## Results for crystals that contain carbon: minimum direct gap, effective electron mass and effective hole mass

The table lists the minimum direct gap, effective electron mass and effective hole mass of 11 crystals that contain carbon, calculated with r2SCAN in Quantum ESPRESSO. The crystal structures were relaxed beforehand with a different method, PBEsol. Mean atomic mass is derived from the formula, not from the calculations.

| crystal | minimum direct gap (eV) | mean atomic mass (u) | electron mass (mₑ) | hole mass (mₑ) |
|---|---|---|---|---|
| B2CS (R3m) | 3.3 | 16.4 | 0.36 | 0.388 |
| HfSiC2 (P6_3mc) | 1.3 | 57.6 | 0.31 | 0.409 |
| SiC (zinc blende) | 5.1 | 20.0 | 0.29 | 0.465 |
| SiC (P3m1) | 3.3 | 20.0 | 0.35 | 0.531 |
| NbAlC2 (P6_3mc) | 0.6 | 36.0 | 0.36 | 0.561 |
| ZnSiCS (P3m1) | 2.5 | 34.4 | 0.36 | 0.565 |
| MgAl2C2 (P-3m1) | 3.4 | 20.5 | 0.35 | 0.601 |
| TaAlC2 (P6_3mc) | 1.1 | 58.0 | 0.42 | 0.699 |
| TiSiC2 (P6_3mc) | 1.3 | 25.0 | 0.39 | 0.822 |
| CdCO3 (R-3c) | 4.2 | 34.5 | 0.54 | 1.657 |
| ZnCO3 (R-3c) | 5.4 | 25.1 | 0.67 | 1.684 |

- The effective electron mass ranges from 0.29 mₑ for SiC (zinc blende) to 0.67 mₑ for ZnCO3.
- The effective electron mass and the effective hole mass tend to rise together. Where the effective electron mass is larger, the effective hole mass is mostly larger.
- B2CS departs from the tendency relative to SiC (P3m1): a larger effective electron mass (0.36 mₑ against 0.35 mₑ) with a smaller effective hole mass (0.388 mₑ against 0.531 mₑ).
- For the 5 crystals that contain silicon, the mean effective electron mass is 0.34 mₑ, compared with 0.45 mₑ for the others.